Crystals of three elements: volume per atom and density

So we have 11 crystals of three elements. For each, the table shows the volume per atom and density, calculated with PBE. The code was VASP. PBE usually gives volumes slightly larger than measured. So its densities come out slightly too low.

| crystal | structure | volume per atom (Å³) | density (g/cm³) |
|---|---|---|---|
| TiAl3Ir2 | P-3m1 | 15.19 | 9.4 |
| NiPt7Si8 | Pm | 14.99 | 11.4 |
| InAlN2 | I4_1/amd | 10.88 | 6.5 |
| K3SbSe4 | R3c | 34.19 | 3.4 |
| Al3As2P | Cm | 22.60 | 3.2 |
| Li3FeN2 | Ibam | 8.85 | 3.3 |
| TaRuW | P3m1 | 16.24 | 15.9 |
| GaInP2 | Pmn2_1 | 23.52 | 4.4 |
| Nb2SiN3 | P-3m1 | 9.82 | 7.2 |
| AlNO4 | P3_121 | 10.24 | 2.8 |
| Cr3MoO8 | Cmmm | 10.25 | 5.1 |

What about the density and the volume per atom? In this table I don't see a clear link between them. Density equals mean atomic mass over volume per atom. If the mass is in u and the volume in Å³, the factor 1.6605 converts to g/cm³. Which crystal has the highest density? That's TaRuW, at 15.9 g/cm³. The lowest belongs to AlNO4, at 2.8 g/cm³.